**Table of density, lattice parameter c and mean nearest-neighbour distance for crystals of space group Cc that contain nitrogen**

The density, lattice parameter c and mean nearest-neighbour distance given below were computed for 9 crystals of space group Cc that contain nitrogen at the PBE level, with the unnamed code used for all runs.

```
crystal   density (g/cm³)  c (Å)  mean nearest-neighbour distance (Å)
Hf3RuN2             12.90  5.850                                2.170
Hf3MoN2             12.59  5.894                                2.189
YPd3I2N2             6.16  5.927                                2.208
Ge3Sn3N8             5.47  6.340                                1.909
ZrTiN2O              5.16  5.755                                1.966
Ge2SiN4              4.95  5.835                                1.794
YAlGaN3              4.81  5.223                                1.973
ZrSi2N4              4.39  5.745                                1.772
Si3Ge3N8             4.20  5.825                                1.766
```

On the whole, density increases along with lattice parameter c: where the lattice parameter c is larger, the density is usually higher too. Exceptions exist, such as Ge3Sn3N8 compared with Hf3RuN2. The lattice parameter c of Ge3Sn3N8 (6.340 Å) is larger than that of Hf3RuN2 (5.850 Å), but its density (5.47 g/cm³) is lower than 12.90 g/cm³. Although the lattice parameter c is nearly equal for Hf3MoN2 (5.894 Å) and YPd3I2N2 (5.927 Å), their density differs clearly: 12.59 g/cm³ against 6.16 g/cm³.

The densities should be read as slightly low, since PBE usually gives volumes a little larger than measured.